**Calculated maximum atomic spin moment and formation energy for crystals of four elements**

The table below lists the maximum atomic spin moment and formation energy of 11 crystals of four elements, which I calculated with PBEsol in GPAW. Mean atomic mass is fixed by the formula, so it is not a result of these calculations. I cannot judge from these calculations whether each of these crystals can be made. Some exist only as calculated structures on paper.

| crystal | mean atomic mass (u) | max. spin moment of an atom (μB) | formation energy (eV/atom) |
|---|---|---|---|
| MnFeCo3Pd3 (P4mm) | 76 | 3.1 | 0.015 |
| FeNiPdPt (Pmmm) | 104 | 3.1 | -0.124 |
| FeCoNiPt (P4/mmm) | 92 | 2.8 | -0.068 |
| In2FeCu4Mo (R-3m) | 79 | 2.8 | 0.256 |
| Fe6Co2NiPt3 (Amm2) | 91 | 2.7 | -0.079 |
| Fe3Rh3Si2Ge (P-6) | 67 | 2.6 | -0.400 |
| Co2Ni2PdPt3 (P4mm) | 116 | 1.9 | -0.044 |
| Hf2NbVO8 (Pmm2) | 52 | 1.6 | -2.938 |
| Ca2HfRuO6 (C2/m) | 46 | 1.4 | -2.615 |
| Cs4NiAs2Cl12 (R-3m) | 61 | 1.4 | -1.357 |
| Zr2TaRuO8 (Imm2) | 49 | 0.8 | -2.690 |

Sorting the table by maximum atomic spin moment puts most crystals in a similar order by formation energy, so a larger maximum atomic spin moment usually means a higher formation energy. I find that FeNiPdPt and Co2Ni2PdPt3 break the tendency. FeNiPdPt has the larger maximum atomic spin moment (3.1 μB to 1.9 μB), while its formation energy, -0.124 eV/atom, is lower than that of Co2Ni2PdPt3, -0.044 eV/atom. Averaged over the 6 crystals that contain iron, the maximum atomic spin moment is 2.9 μB, against 1.4 μB for the rest.